### Crystals of space group Imm2 compared by Debye temperature, Young's modulus, volume per atom and longitudinal speed of sound

Here we turn to 8 crystals of space group Imm2. Their Debye temperature, Young's modulus, volume per atom and longitudinal speed of sound, as calculated with r2SCAN in the unnamed code, are listed in the table that follows.

```json
[
  {"crystal": "TaNbN2", "elastic Debye temperature (K)": 700.4, "Young's modulus (GPa)": 617.6, "volume per atom (Å³)": 10.83, "longitudinal speed of sound (km/s)": 7.703},
  {"crystal": "CuSi2P3", "elastic Debye temperature (K)": 555.0, "Young's modulus (GPa)": 158.7, "volume per atom (Å³)": 17.85, "longitudinal speed of sound (km/s)": 7.596},
  {"crystal": "Zn3SeS2", "elastic Debye temperature (K)": 330.3, "Young's modulus (GPa)": 87.9, "volume per atom (Å³)": 20.57, "longitudinal speed of sound (km/s)": 5.103},
  {"crystal": "ZnHg2S3", "elastic Debye temperature (K)": 202.7, "Young's modulus (GPa)": 54.0, "volume per atom (Å³)": 23.63, "longitudinal speed of sound (km/s)": 3.714},
  {"crystal": "Mg3SeS2", "elastic Debye temperature (K)": 328.1, "Young's modulus (GPa)": 53.7, "volume per atom (Å³)": 23.83, "longitudinal speed of sound (km/s)": 5.748},
  {"crystal": "SiGe3Sn2", "elastic Debye temperature (K)": 323.6, "Young's modulus (GPa)": 106.0, "volume per atom (Å³)": 26.00, "longitudinal speed of sound (km/s)": 4.835},
  {"crystal": "Hg3SeS2", "elastic Debye temperature (K)": 152.2, "Young's modulus (GPa)": 38.9, "volume per atom (Å³)": 27.16, "longitudinal speed of sound (km/s)": 3.127},
  {"crystal": "LiIn2BiSeS", "elastic Debye temperature (K)": 186.1, "Young's modulus (GPa)": 41.0, "volume per atom (Å³)": 28.68, "longitudinal speed of sound (km/s)": 3.228}
]
```

In most cases, a crystal with a larger volume per atom has a lower Debye temperature, though this should be read as a tendency rather than a strict rule. Looking closely, Mg3SeS2 and ZnHg2S3 do not fit the pattern. The volume per atom is 23.83 Å³ for Mg3SeS2 and 23.63 Å³ for ZnHg2S3, while the Debye temperature is 328.1 K for Mg3SeS2 and 202.7 K for ZnHg2S3, so the Debye temperature of Mg3SeS2 is higher. Of the crystals in the table, LiIn2BiSeS has the largest volume per atom, 28.68 Å³, and TaNbN2 the smallest, 10.83 Å³.